**Net spin moment per atom and formation energy in crystals of space group Imm2**

The net spin moment per atom and formation energy of 10 crystals of space group Imm2 were calculated with PBE in VASP 6.6.1 and are tabulated below. The mean atomic mass follows directly from the composition and is not a result of the calculations.

```
crystal,net moment per atom (μB),formation energy (eV/atom),mean atomic mass (u)
TiTa2VO8,0.2,-2.76,49
NbVO4,0.3,-2.49,35
SrCaRu2O6,0.4,-1.81,43
MgCu2O3,0.3,-1.13,33
Zn2CrTe3,0.7,-0.23,94
YHfFe2Co2,0.8,-0.21,83
LuCr5Al7,0.0,-0.18,48
CaMnPb,0.0,-0.07,101
Co3Re,0.7,0.07,91
Cr4Tl13Si4,0.0,0.28,142
```

The mean atomic mass broadly follows the formation energy: crystals whose formation energy is higher mostly have a higher mean atomic mass. Although the formation energy of MgCu2O3 is higher than that of TiTa2VO8 (−1.13 eV/atom against −2.76 eV/atom), its mean atomic mass is lower (33 u against 49 u).